# The maximum atomic spin moments of crystals of space group R-3m

This table holds calculated values, not measured ones: the maximum atomic spin moments of 15 crystals of space group R-3m, obtained with r2SCAN in the unnamed plane-wave code. The column for mean atomic mass needs no calculation. It follows from the formula of each crystal.

```
crystal,max. spin moment of an atom (μB),mean atomic mass (u)
BaCoF6,3.47,38.78
SrCoF6,3.47,32.57
CaCoF6,3.46,26.62
MnAl2B6,3.32,19.31
Cs2NaCoF6,3.12,46.17
Cs2LiCoF6,3.12,44.57
ErVC2,2.97,60.56
Ta6Fe7,2.58,113.59
HfFe3,2.53,86.51
BaReF6,1.77,54.69
Ti2Co3Ir3,1.75,106.15
CoMo,1.74,77.44
VSnO2,1.65,50.41
VPbO2,1.58,72.53
Nb3Co4Ag,1.49,77.79
```

In maximum atomic spin moment, BaReF6 and Ti2Co3Ir3 are nearly twins (1.77 μB and 1.75 μB). In mean atomic mass they are not, with 54.69 u for BaReF6 and 106.15 u for Ti2Co3Ir3. As a tendency, the mean atomic mass falls as the maximum atomic spin moment rises in this table.

Compare Ta6Fe7 with VSnO2. Although Ta6Fe7 has the larger maximum atomic spin moment, 2.58 μB against 1.65 μB, its mean atomic mass of 113.59 u is higher than that of VSnO2, 50.41 u. A further exception is HfFe3. Its maximum atomic spin moment is larger than that of VPbO2 (2.53 μB against 1.58 μB), yet its mean atomic mass is higher (86.51 u against 72.53 u). The 6 crystals that contain fluorine have a mean maximum atomic spin moment of 3.07 μB, the others one of 2.18 μB.